# Electron affinity, band gap and ionisation energy for a set of films with (001) faces

For 10 films with (001) faces, the table gives electron affinity, band gap and ionisation energy. The values come from PBE+D3 calculations run in CP2K 2026.2. The structures used here had earlier been relaxed with PBE.

| crystal | crystal structure | film | electron affinity (eV) | band gap (eV) | ionisation energy (eV) |
|---|---|---|---|---|---|
| KClO4(001) | Pnma | 11.2 Å | 1.917 | 5.4 | 7.318 |
| AlPO4(001) | P2_1 | 13.5 Å | 3.323 | 4.5 | 7.818 |
| SrSnO3(001) | Pnma | 5.8 Å | 3.374 | 1.9 | 5.267 |
| Si5Te2O8(001) | – | 9 Å, Te at the surface | 4.046 | 1.5 | 5.561 |
| Si5Se2O8(001) | – | 9 Å, Se at the surface | 4.061 | 2.4 | 6.434 |
| ZnAs(001) | Pbca | 11.5 Å | 4.119 | 0.6 | 4.687 |
| Si5S2O8(001) | – | 9 Å, S at the surface | 4.244 | 2.8 | 7.070 |
| SiO2(001) | – | 9 Å, O at the surface | 4.603 | 3.5 | 8.111 |
| AgP2(001) | P2_1/c | 14.5 Å | 4.990 | 0.3 | 5.289 |
| SiGeO4(001) | P2_1 | 7.1 Å | 5.332 | 2.8 | 8.173 |

At the top of the range in band gap stands KClO4(001) with 5.4 eV. At the bottom stands AgP2(001) with 0.3 eV. On the whole, ionisation energy follows band gap: where the band gap is larger, the ionisation energy tends to be higher. Compare KClO4(001) with SiGeO4(001). KClO4(001) has the larger band gap, 5.4 eV against 2.8 eV, and still its ionisation energy of 7.318 eV is lower than the 8.173 eV of SiGeO4(001).